We calculated the Fermi velocity, elastic constant C44 and Young's modulus of 11 crystals of two elements with r2SCAN, using VASP, and list them in the following table. Mean atomic masses follow directly from the formulas and are not calculation results.

| crystal | structure | mean Fermi velocity (×10⁵ m/s) | mean atomic mass (u) | C44 (GPa) | Young's modulus (GPa) |
|---|---|---|---|---|---|
| AuSi | NiAs type | 9.0 | 113 | 9 | 56 |
| Mg2Cu | antifluorite | 9.9 | 37 | 9 | 37 |
| NdSe | rock salt | 1.5 | 112 | 19 | 81 |
| CdAg | WC type | 13.1 | 110 | 31 | 64 |
| CeO | rock salt | 2.1 | 78 | 60 | 216 |
| HfB | rock salt | 7.3 | 95 | 60 | 239 |
| TaW | Fd-3m | 6.7 | 182 | 69 | 213 |
| OsO3 | ReO3 type | 7.0 | 60 | 70 | 319 |
| VSe | WC type | 3.0 | 65 | 109 | 241 |
| ZrSe | NiAs type | 3.9 | 85 | 134 | 183 |
| ZrIr3 | Cu3Au type | 5.3 | 167 | 213 | 415 |

Crystals with a higher elastic constant C44 tend to have a higher Young's modulus as well. Compared with HfB, ZrSe has a higher elastic constant C44 (134 GPa versus 60 GPa) and yet a lower Young's modulus (183 GPa versus 239 GPa).